**Crystals of four elements: mean nearest-neighbour distance and density**

We calculated the mean nearest-neighbour distance and density of 10 crystals of four elements. The method was MACE-MPA-0, and the program was MACE 0.3.16. The mean atomic mass is given for reference. It is obtained from the formula, not from the calculations.

```
crystal      structure  mean nearest-neighbour distance (Å)  mean atomic mass (u)  density (g/cm³)
Ba3CdSn4O12       Pmm2                                 2.19                 59.56              6.9
AlGa6InO12          P1                                 1.88                 37.61              5.6
Zr6AlCoSb          P-6                                 2.80                 83.89              6.8
TaNbGa2O8           P2                                 1.95                 45.11              6.8
Mg2ZrHfO6           R3                                 2.06                 41.43              5.8
HfTiMoN3            Pm                                 2.11                 60.72              9.5
Si2SnPbO8           Pm                                 1.89                 42.51              6.6
TaVCN               Cm                                 2.14                 64.48             10.5
KTi2BiO6         Fm-3m                                 2.12                 43.98              6.1
TaVCr3N5            Cm                                 2.00                 45.79              8.5
```

The mean nearest-neighbour distance generally increases with the mean atomic mass. This holds for most, though not necessarily all, of the crystals. Compare TaNbGa2O8 with Mg2ZrHfO6. The mean atomic mass is 45.11 u for TaNbGa2O8 and 41.43 u for Mg2ZrHfO6. The mean nearest-neighbour distance, however, is 1.95 Å for TaNbGa2O8 and 2.06 Å for Mg2ZrHfO6, so that of TaNbGa2O8 is smaller.